# Table of defect formation energy and gap between filled and empty levels for point defects in crystals that contain selenium

Below are defect formation energy and gap between filled and empty levels for 17 point defects in crystals that contain selenium. They come from calculations with PBEsol, carried out in VASP.

```
crystal      crystal structure                                                                        defect  defect formation energy (eV)  gap between filled and empty levels (eV)
Zn3HgSeS3                 P3m1                                            S-on-Se antisite, cell of 32 atoms                          -0.3                                      0.79
RbAuSe                    Cmcm  Rb-on-Au antisite, +1.5% biaxial strain in the (001) plane, cell of 24 atoms                          -0.2                                      1.60
Cd2SeS                   P-4m2   S-on-Se antisite, +1.5% biaxial strain in the (001) plane, cell of 32 atoms                          -0.1                                      0.66
Pb5SeS4                   R-3m                              Se-on-S antisite (site 2 of 2), cell of 30 atoms                           0.1                                      0.16
InCuSe2                  P-4m2                                                  Cu vacancy, cell of 31 atoms                           0.4                                      0.00
As2Se3                       –                             Se vacancy (site 1 of 2), sheet, cell of 29 atoms                           0.7                                      1.36
In2CdSe4                 P-42m                                           In-on-Cd antisite, cell of 28 atoms                           0.7                                      0.00
Sn3TeSeS                  P3m1                           Sn vacancy (next to 3 S and 3 Se), cell of 23 atoms                           0.9                                      0.00
BiSbSe3                      –                     Sb-on-Se antisite (next to 3 Sb), sheet, cell of 35 atoms                           1.3                                      0.00
Cd4SeS3                   P3m1                                              H interstitial, cell of 33 atoms                           1.6                                      0.00
Sb4Te3Se3                 C2/m                                    Te vacancy (6-fold site), cell of 29 atoms                           1.7                                      0.00
Sb2Te2Se                     –                   Sb vacancy (next to 3 Se and 3 Te), sheet, cell of 34 atoms                           1.7                                      0.00
Cd2Hg2TeSe3                 Pm                          Hg vacancy (next to 3 Se and 1 Te), cell of 31 atoms                           1.8                                      0.00
LiAgSe                    P2_1                             Ag-on-Li antisite (4-fold site), cell of 24 atoms                           1.8                                      0.15
CdSn4Se5                  I4/m                   Cd-on-Se antisite (next to 2 Cd and 4 Sn), cell of 30 atoms                           1.9                                      0.00
Bi2SeO2                 I4/mmm                                             Se interstitial, cell of 26 atoms                           2.3                                      0.69
Mg4Se3S                     Pm                                                   S vacancy, cell of 31 atoms                           4.2                                      1.90
```

Of all entries, the S vacancy in Mg4Se3S shows the highest defect formation energy (4.2 eV) and the S-on-Se antisite in Zn3HgSeS3 the lowest (-0.3 eV). Across these crystals, the defect formation energy does not follow the gap between filled and empty levels in any obvious way.

For the defect energies, the defects are neutral and the pure elements serve as the source and sink of atoms.